### Table of Poisson's ratio and maximum zone-centre phonon frequency without LO shift for crystals that contain silicon

Below are Poisson's ratio and maximum zone-centre phonon frequency without LO shift for 11 crystals that contain silicon. All numbers come from GFN1-xTB calculations run in tblite.

| crystal | Poisson's ratio | max. phonon at Γ, no LO shift (cm⁻¹) |
|---|---|---|
| SiSn (P-6m2) | 0.3510 | 476.65 |
| HfSi5N8 (Pm) | 0.3494 | 964.07 |
| SiSn (zinc blende) | 0.3331 | 360.56 |
| CoSi (P2_13) | 0.3306 | 409.68 |
| Co2Ni2Si3Ge (Pm) | 0.3253 | 381.68 |
| Co3PtSi4 (Pm) | 0.3216 | 423.89 |
| Si3Ge5Sn2 (I-4m2) | 0.3192 | 338.38 |
| Si5Sn (C2/m) | 0.3022 | 473.60 |
| Si5PbN8 (I-4) | 0.3003 | 884.63 |
| Si5Ge5Sn2 (Cm) | 0.2964 | 428.63 |
| Si2GeC (P-4m2) | 0.2763 | 490.73 |

Of all entries, SiSn (P-6m2) has the highest Poisson's ratio (0.3510) and Si2GeC the lowest (0.2763). Here the Poisson's ratio gives no useful hint about the maximum zone-centre phonon frequency without LO shift. SiSn (P-6m2) and HfSi5N8 have nearly the same Poisson's ratio (0.3510 and 0.3494) but clearly different maximum zone-centre phonon frequencies without LO shift: 476.65 cm⁻¹ and 964.07 cm⁻¹.